Computed elastic constant C33 and elastic constant C12 for a set of crystals of three elements

The table below lists the elastic constant C33 and elastic constant C12 of 20 crystals of three elements. All values were calculated with PET-OMat-S in UPET.

| crystal | structure | C33 (GPa) | C12 (GPa) |
|---|---|---|---|
| SrCN2 | R-3m | 375.46 | 372.6 |
| TiTaO4 | P-42_1m | 356.65 | 199.0 |
| CdCuO2 | P-4m2 | 81.82 | 174.9 |
| PdRuGe | half-Heusler | 287.89 | 161.8 |
| Co2GeP | P-6m2 | 263.37 | 149.3 |
| NiPt2Si6 | P-3m1 | 160.37 | 126.7 |
| Mn5Co4Pd | P4/mmm | 294.97 | 126.2 |
| Fe6SiSn2 | P-62m | 150.03 | 122.5 |
| Au3PdSn | P3m1 | 150.74 | 114.2 |
| Co4RuSi10 | R-3m | 253.45 | 111.8 |
| Ru4SiPb3 | R3 | 192.97 | 101.1 |
| YTiSn | P4/nmm | 135.13 | 69.4 |
| MgHfHg6 | P-6m2 | 108.01 | 61.3 |
| Si5Sn3C4 | P3m1 | 112.70 | 60.7 |
| Si14SnC | P-42m | 140.99 | 59.3 |
| InBP2 | P-4m2 | 173.29 | 48.8 |
| TiCdBi2 | R-3m | 64.51 | 41.8 |
| AlBSb2 | P-4m2 | 115.54 | 34.1 |
| Cd2TeSe | R3m | 66.50 | 29.6 |
| SrP2C | R-3m | 40.23 | 21.0 |

Broadly speaking, the elastic constant C12 increases with the elastic constant C33 in this set, so that a higher elastic constant C33 generally means a higher elastic constant C12. The trend does not hold for InBP2 and CdCuO2. Although the elastic constant C33 of InBP2 is higher (173.29 GPa compared with 81.82 GPa), its elastic constant C12 of 48.8 GPa is lower than the 174.9 GPa of CdCuO2. Of the crystals in the table, SrCN2 has the highest elastic constant C33, 375.46 GPa, and SrP2C has the lowest, 40.23 GPa. The 3 crystals that contain cadmium have a mean elastic constant C33 of 70.94 GPa, while the others have a mean of 194.81 GPa.